For 6 crystals of four elements, we calculated the Fermi velocity and density of states near the Fermi level with LDA, using PySCF 2.15.1, and the results are collected in the table below. Before these calculations, the structures had been relaxed with r2SCAN. The mean atomic mass in the table is not a calculated result, but follows directly from the chemical formula.

| crystal | structure | mean atomic mass (u) | mean Fermi velocity (×10⁵ m/s) | DOS within 0.2 eV of the Fermi level (states/eV per atom) |
|---|---|---|---|---|
| GeSnPbC | P3m1 | 102.6 | 6.1 | 0.551 |
| HfGeSnC | P3m1 | 95.5 | 3.8 | 0.492 |
| TaNbAsP | Imm2 | 94.9 | 3.3 | 0.163 |
| GaInSbP | P3m1 | 84.3 | 3.3 | 0.154 |
| NbGeSnC | P3m1 | 74.1 | 3.7 | 0.672 |
| TiGeSnC | P3m1 | 62.8 | 2.7 | 0.735 |

The highest Fermi velocity in the table belongs to GeSnPbC (6.1 ×10⁵ m/s), and the lowest belongs to TiGeSnC (2.7 ×10⁵ m/s). Crystals with a higher mean atomic mass tend to have a higher Fermi velocity as well. Compare TaNbAsP with NbGeSnC. The mean atomic mass is higher for TaNbAsP (94.9 u against 74.1 u), but the Fermi velocity of TaNbAsP is lower (3.3 ×10⁵ m/s against 3.7 ×10⁵ m/s).